## Calculated effective electron mass, effective hole mass and minimum direct gap of crystals of three elements

The table lists 14 crystals of three elements with their effective electron mass, effective hole mass and minimum direct gap, calculated with PBEsol+D3 in SIESTA. Geometries: relaxed earlier with r2SCAN. The mean atomic mass is not a calculated result. It follows from the formula.

\begin{tabular}{lrrrrr}
\hline
crystal & structure & mean atomic mass (u) & electron mass (mₑ) & hole mass (mₑ) & minimum direct gap (eV) \\
\hline
SiCO4 & I4\_1md & 17.35 & 0.51 & 1.905 & 4.84 \\
Sr3Si2As4 & C2/c & 68.75 & 0.39 & 0.360 & 0.97 \\
Zn2SeS & R3m & 60.45 & 0.13 & 0.293 & 1.58 \\
Al2SiO5 & P-1 & 20.26 & 0.41 & 2.411 & 5.75 \\
Si3GeO8 & C2 & 23.74 & 0.68 & 2.333 & 4.86 \\
Sr3Si2P4 & C2/c & 49.21 & 0.39 & 1.552 & 1.06 \\
Zn2SeS & P3m1 & 60.45 & 0.14 & 0.335 & 1.69 \\
Ga2AsP & Pmn2\_1 & 61.34 & 0.07 & 0.157 & 1.08 \\
ZnSnO2 & Pmmn & 54.02 & 0.16 & 0.682 & 1.04 \\
Zn5HgTe6 & Cm & 107.76 & 0.07 & 0.157 & 0.92 \\
SnSiO4 & P2 & 35.13 & 0.46 & 4.481 & 2.12 \\
MgZn3O4 & Pm & 35.56 & 0.20 & 0.643 & 1.25 \\
SrPbO3 & P6\_3mc & 68.56 & 0.39 & 2.276 & 1.31 \\
Cd5Te4Se & I-4m2 & 115.14 & 0.05 & 0.144 & 0.57 \\
\hline
\end{tabular}

The effective hole mass ranges from 0.144 mₑ for Cd5Te4Se to 4.481 mₑ for SnSiO4. Where the effective hole mass is larger, the effective electron mass is mostly larger too. Al2SiO5 and SiCO4 run against this. Al2SiO5 has the larger effective hole mass (2.411 mₑ against 1.905 mₑ), but its effective electron mass, 0.41 mₑ, is smaller than the 0.51 mₑ of SiCO4. Split by whether they contain oxygen, the crystals give mean effective hole masses of 2.104 mₑ (7 crystals) and 0.428 mₑ (the rest).